# Calculated Fermi velocity, density of states near the Fermi level, formation energy and product of resistivity and mean free path of crystals that contain silicon

For 15 crystals that contain silicon, the Fermi velocity, density of states near the Fermi level, formation energy and product of resistivity and mean free path were obtained from r2SCAN calculations in VASP and are collected in the following table.

```
crystal	mean Fermi velocity (×10⁵ m/s)	DOS within 0.2 eV of the Fermi level (states/eV per atom)	formation energy (eV/atom)	resistivity × mean free path (×10⁻¹⁶ Ω m²)
W2SiC (Pmm2)	3.5	0.46	0.1364	14.85
Mo2SiC (Pmm2)	4.0	0.47	-0.0108	12.43
IrRuSiGe (P4mm)	5.4	0.43	-0.2789	10.32
WSiC (I4mm)	5.0	0.59	0.5321	7.51
HfWSi (I4mm)	4.5	0.37	-0.2195	21.15
TaSiC2 (R3m)	3.8	0.36	-0.0191	15.77
Ta2SiC (Pmm2)	3.4	0.52	-0.1943	14.28
SrSi2 (P6/mmm)	6.7	0.55	-0.3545	10.85
NbVSi (P3m1)	4.8	0.52	0.0320	11.43
WSiC2 (R3m)	3.5	0.38	0.2449	16.00
WMoSiN (Pmm2)	3.9	0.38	-0.1261	15.21
HfTiSiGe (Cmm2)	4.0	0.47	-0.4642	14.91
TiNbSiGe (Cmm2)	4.5	0.43	-0.3959	13.09
VWSiC (Pmm2)	2.9	0.54	-0.0713	15.56
TaWSiC (Pmm2)	4.2	0.39	-0.0293	15.26
```

Among the crystals considered, HfWSi has the largest product of resistivity and mean free path, at 21.15 ×10⁻¹⁶ Ω m², while the smallest product of resistivity and mean free path, 7.51 ×10⁻¹⁶ Ω m², is obtained for WSiC. In most cases, the product of resistivity and mean free path is smaller where the density of states near the Fermi level is higher. An exception is found for VWSiC and IrRuSiGe. The density of states near the Fermi level of VWSiC is higher (0.54 states/eV per atom against 0.43 states/eV per atom), yet its product of resistivity and mean free path is larger (15.56 ×10⁻¹⁶ Ω m² against 10.32 ×10⁻¹⁶ Ω m²).